### Table of volume per atom and density for crystals of space group R3m

This entry collects the volume per atom and density of 10 crystals of space group R3m. The values are results of PET-OMat-S+D3(BJ) calculations performed with UPET 0.3.1. The mean atomic mass given in the table is determined by the composition alone and does not derive from the calculations.

```
crystal        volume per atom (Å³)  density (g/cm³)  mean atomic mass (u)
HfSiC2                       13.049             7.34                    58
MgZnHg6Te6SeS                31.759             7.09                   136
InSbTe2Se                    29.099             6.51                   114
Cd4Te3Se                     33.136             5.71                   114
GaInSe2                      26.867             5.29                    86
Ga4As3P                      22.231             4.99                    67
Al3In2As5                    24.948             4.56                    69
Zn3Cd2S5                     21.645             4.46                    58
MgZnO2                       12.017             4.20                    30
Sc2O3                        12.303             3.72                    28
```

The values of volume per atom lie between 12.017 Å³, found for MgZnO2, and 33.136 Å³, found for Cd4Te3Se. Crystals with a larger volume per atom tend, on the whole, to have a higher mean atomic mass as well.

An exception is found in Cd4Te3Se and MgZnHg6Te6SeS. The volume per atom of Cd4Te3Se is larger (33.136 Å³ against 31.759 Å³), but its mean atomic mass, at 114 u, is lower than that of MgZnHg6Te6SeS, at 136 u. The 4 crystals that contain selenium have a mean volume per atom of 30.215 Å³, while the remaining crystals have a mean of 17.699 Å³.